Calculated defect formation energy and gap between filled and empty levels of oxygen interstitials in crystals that contain nitrogen

For 13 oxygen interstitials in crystals that contain nitrogen we collect here the defect formation energy and gap between filled and empty levels, obtained from calculations with PBE in Quantum ESPRESSO.

| crystal | crystal structure | defect | defect formation energy (eV) | gap between filled and empty levels (eV) |
|---|---|---|---|---|
| CaCN2 | R-3m | O interstitial, cell of 33 atoms | 0.65 | 2.7 |
| Al2GaInN4 | Pm | O interstitial, cell of 33 atoms | 0.44 | 1.7 |
| GaN | rock salt | O interstitial, cell of 33 atoms | 0.86 | 0.7 |
| Sc4InN5 | C2/m | O interstitial, cell of 31 atoms | 0.84 | 1.1 |
| YAl2GaN4 | P3m1 | O interstitial, cell of 33 atoms | -0.60 | 2.1 |
| AlN | wurtzite | O interstitial, cell of 37 atoms | 1.51 | 3.8 |
| GaAl3N4 | R-3m | O interstitial, cell of 33 atoms | 1.87 | 2.9 |
| ScGaN2 | Cm | O interstitial, +1% biaxial strain in the (11-20) plane, cell of 33 atoms | -0.36 | 1.9 |
| Sn3N4 | P6_3/m | O interstitial, cell of 29 atoms | 0.34 | 0.2 |
| Al2Ga3InN6 | P3m1 | O interstitial, cell of 37 atoms | 0.65 | 1.2 |
| SiGe5N8 | R-3m | O interstitial, cell of 29 atoms | 2.35 | 1.3 |
| TaNO | P2_1/c | O interstitial, cell of 25 atoms | 1.92 | 1.6 |
| InN | wurtzite | O interstitial, cell of 37 atoms | 0.82 | 0.0 |

The gap between filled and empty levels spans a range from 0.0 eV for the O interstitial in InN to 3.8 eV for the O interstitial in AlN. In this table, the defect formation energy and the gap between filled and empty levels show no clear relation to each other. If we separate out the 5 crystals that contain aluminium, their mean gap between filled and empty levels comes to 2.3 eV, while the rest average 1.2 eV.

Defect energies are for neutral defects, with atoms exchanged with the pure elements.